# The effective hole mass, lattice parameter b and band gap of crystals of space group P1 that contain tellurium

The effective hole mass, lattice parameter b and band gap of 6 crystals of space group P1 that contain tellurium are given in the table below. None of these values is measured: each was calculated with HSE06 in the unnamed code.

\begin{tabular}{lrrr}
\hline
crystal & hole mass (mₑ) & b (Å) & band gap (eV) \\
\hline
Zn2HgTe3 & 0.321 & 7.69 & 0.67 \\
InCuTeS & 0.278 & 7.23 & 0.47 \\
In4Cu4TeSe3S4 & 0.293 & 7.04 & 0.55 \\
Zn3Be3Te4Se2 & 0.316 & 7.02 & 2.73 \\
ZnCu2GeTe2Se2 & 0.219 & 5.85 & 0.99 \\
ZnCu2GeTeSe3 & 0.265 & 5.76 & 1.07 \\
\hline
\end{tabular}

Zn2HgTe3 comes out with the largest lattice parameter b in the table, 7.69 Å, whilst ZnCu2GeTeSe3 has the smallest lattice parameter b, 5.76 Å. In most cases a larger effective hole mass goes with a larger lattice parameter b. Zn3Be3Te4Se2 goes against this. Its effective hole mass is larger than that of InCuTeS (0.316 mₑ against 0.278 mₑ), yet its lattice parameter b is smaller (7.02 Å against 7.23 Å).